Let me start with what is in the table: 7 point defects in crystals that contain silicon and their maximum atomic spin moment and maximum gap near the Fermi level, each value from a SIESTA calculation with PBE.

```
crystal    crystal structure                                      defect  max. spin moment of an atom (μB)  max. gap near the Fermi level (eV)
SiPbB2O6                 R-3                  Sb-doped, cell of 40 atoms                              0.61                                2.85
Si2GeO6                   C2                                     16.7% H                              0.49                                3.72
ScInSi2O7                 C2           Li interstitial, cell of 34 atoms                              0.39                                2.65
Si3N4                   P31c   N vacancy (site 1 of 4), cell of 27 atoms                              0.36                                1.40
Si5GeN8                  I-4  N vacancy (next to 3 Si), cell of 27 atoms                              0.35                                1.10
SnSiO4                C222_1                  Sb-doped, cell of 24 atoms                              0.31                                1.33
SiO2                  P6_322                  Ga-doped, cell of 36 atoms                              0.16                                5.39
```

Sorting these crystals by maximum gap near the Fermi level tells us nothing clear about their maximum atomic spin moment.